# Calculated shear modulus, mean nearest-neighbour distance and formation energy for a set of crystals of space group Amm2 that contain oxygen

The table below lists the shear modulus, mean nearest-neighbour distance and formation energy of 6 crystals of space group Amm2 that contain oxygen, calculated with SevenNet-0 in SevenNet.

| crystal | shear modulus (GPa) | mean nearest-neighbour distance (Å) | formation energy (eV/atom) |
|---|---|---|---|
| SrCa5GeSnO2 | 30 | 2.600 | −1.61 |
| Y4ZrHfO10 | 47 | 2.137 | −3.55 |
| HfTi2NbPb4O12 | 49 | 2.047 | −2.32 |
| MgZnGe4O10 | 64 | 1.885 | −1.75 |
| MgZnSi4O10 | 76 | 1.747 | −2.43 |
| ZnBe3O4 | 79 | 1.668 | −2.35 |

Ordering the crystals by mean nearest-neighbour distance gives exactly the reverse of the sequence obtained by ordering them by shear modulus. Mean shear modulus: 73 GPa for the 3 crystals that contain zinc, 42 GPa for all others.